Maximum gap near the Fermi level, outward shift of the neighbours and maximum atomic spin moment calculated for point defects in crystals that contain magnesium

Calculations with r2SCAN in the unnamed plane-wave code provided the maximum gap near the Fermi level, outward shift of the neighbours and maximum atomic spin moment of the 6 point defects in crystals that contain magnesium listed here.

\begin{tabular}{lrrrrr}
\hline
crystal & crystal structure & defect & max. gap near the Fermi level (eV) & mean outward shift of neighbours (Å) & max. spin moment of an atom (μB) \\
\hline
MgMnTeO6 & P312 & O vacancy, cell of 26 atoms & 1.11 & 0.060 & 2.804 \\
Mg2TiGeO6 & R3 & Mg vacancy (site 2 of 2), cell of 39 atoms & 3.55 & 0.108 & 0.326 \\
MgAl2O4 & spinel & Mg vacancy, cell of 27 atoms & 4.87 & 0.109 & 0.423 \\
MgS & P6\_3mc & Mg vacancy (site 3 of 4), cell of 63 atoms & 2.98 & 0.220 & 0.412 \\
MgMnCr4Se8 & F-43m & Se vacancy (next to 3 Cr and 1 Mn), cell of 27 atoms & 0.24 & 0.223 & 4.406 \\
Mg2ZnCdO4 & Cm & Zn vacancy, cell of 31 atoms & 1.50 & 0.273 & 0.451 \\
\hline
\end{tabular}

In this set, the Se vacancy in MgMnCr4Se8 has the smallest maximum gap near the Fermi level, 0.24 eV, and the Mg vacancy in MgAl2O4 the largest, 4.87 eV. As a tendency, the maximum gap near the Fermi level is smaller for the crystals with a larger maximum atomic spin moment. The tendency fails for the Mg vacancy in MgAl2O4 and the Mg vacancy in Mg2TiGeO6. Although the Mg vacancy in MgAl2O4 has the larger maximum atomic spin moment, 0.423 μB against 0.326 μB, its maximum gap near the Fermi level of 4.87 eV is larger than the 3.55 eV of the Mg vacancy in Mg2TiGeO6.